The table lists the calculated maximum zone-centre phonon frequency without LO shift and elastic constant C12 of 15 crystals of space group P-6m2, obtained with PET-MAD-S 1.6+D3(BJ) in UPET. Mean atomic mass is fixed by the formula and needs no calculation.

\begin{tabular}{lrrr}
\hline
crystal & max. phonon at Γ, no LO shift (cm⁻¹) & C12 (GPa) & mean atomic mass (u) \\
\hline
Al4Se3S & 457.5 & 29.33 & 47.11 \\
GaInTeSe & 294.5 & 21.45 & 97.78 \\
WMoSe2S2 & 426.3 & 61.03 & 83.64 \\
WMoTe4 & 284.7 & 25.80 & 131.70 \\
Y5AlP6 & 383.4 & 83.06 & 54.78 \\
InBAsN & 731.2 & 166.09 & 53.64 \\
GaBN2 & 1079.1 & 353.72 & 27.14 \\
Ga4Se3S & 338.5 & 29.16 & 68.48 \\
GaTlTeSe & 288.1 & 22.18 & 120.17 \\
MgZnPF & 404.2 & 107.96 & 34.91 \\
GaInSeS & 327.3 & 28.27 & 73.89 \\
WMoO4 & 786.2 & 126.38 & 57.30 \\
MoTeSe & 343.9 & 16.36 & 100.84 \\
InTe & 207.7 & 19.23 & 121.21 \\
AlBSbN & 947.3 & 147.23 & 43.39 \\
\hline
\end{tabular}

A higher elastic constant C12 tends to go with a higher maximum zone-centre phonon frequency without LO shift. WMoTe4 departs from this: its elastic constant C12 is higher than that of MoTeSe (25.80 GPa against 16.36 GPa), yet its maximum zone-centre phonon frequency without LO shift is lower (284.7 cm⁻¹ against 343.9 cm⁻¹).

Averaged over the 3 crystals that contain boron, the elastic constant C12 is 222.35 GPa, compared with 47.52 GPa for the rest. Among these crystals the elastic constant C12 is highest for GaBN2 (353.72 GPa) and lowest for MoTeSe (16.36 GPa).